## Computed density and elastic constant C33 across crystals that contain tin

This table brings together the density and elastic constant C33 of 9 crystals that contain tin. The numbers come from calculations with PET-OMat-S in UPET.

\begin{tabular}{lrrr}
\hline
crystal & structure & density (g/cm³) & C33 (GPa) \\
\hline
MgCdSn2P4 & I-4 & 4.0 & 78 \\
TaSi5SnC5 & P3 & 5.6 & 394 \\
NiAuSn2 & R3 & 10.0 & 158 \\
PdPt2Sn6 & P-3m1 & 9.5 & 93 \\
Hg3SnTe2S2 & P4/mmm & 8.1 & 47 \\
HfSiSn2O8 & I-4 & 7.3 & 269 \\
InCuSn & I4mm & 7.7 & 75 \\
Zr3Sn3N8 & R3 & 5.5 & 189 \\
InNiAuSn & P3m1 & 10.1 & 169 \\
\hline
\end{tabular}

In this table, the elastic constant C33 and the density show no clear relation to each other. The highest density belongs to InNiAuSn and the lowest density to MgCdSn2P4, with 10.1 g/cm³ and 4.0 g/cm³ respectively.